The density of states near the Fermi level and density of 9 crystals that contain molybdenum were calculated with LDA, using SIESTA, and are collected in the table. The mean atomic mass follows from the formula alone and was not calculated.

```
crystal	structure	DOS within 0.2 eV of the Fermi level (states/eV per atom)	mean atomic mass (u)	density (g/cm³)
TaMo	Cmmm	0.626	138.4	14.347
TaCo3Ru3Mo	P-4m2	0.916	94.6	12.549
TiTaMo4	P2/m	0.715	102.1	11.012
Mo3Sn	Pm-3n	0.531	101.6	10.510
Mo4N3	I4/mmm	0.876	60.8	9.465
TaMoSe4	P2/m	0.534	98.8	8.218
ReMoSe2S2	P3m1	0.461	84.0	7.828
MoC	zinc blende	0.599	54.0	7.198
NbMoS4	R3m	0.409	52.8	5.079
```

The data show a tendency for the density to be higher in crystals whose density of states near the Fermi level is higher. Mo4N3 and TaMo depart from this tendency. Mo4N3 has the higher density of states near the Fermi level (0.876 states/eV per atom against 0.626 states/eV per atom), yet its density (9.465 g/cm³) is lower than that of TaMo (14.347 g/cm³). Likewise, MoC has a higher density of states near the Fermi level than Mo3Sn (0.599 states/eV per atom and 0.531 states/eV per atom, respectively), while the density of MoC (7.198 g/cm³) is lower than that of Mo3Sn (10.510 g/cm³). Among the entries, the highest density of states near the Fermi level belongs to TaCo3Ru3Mo, at 0.916 states/eV per atom, and the lowest to NbMoS4, at 0.409 states/eV per atom.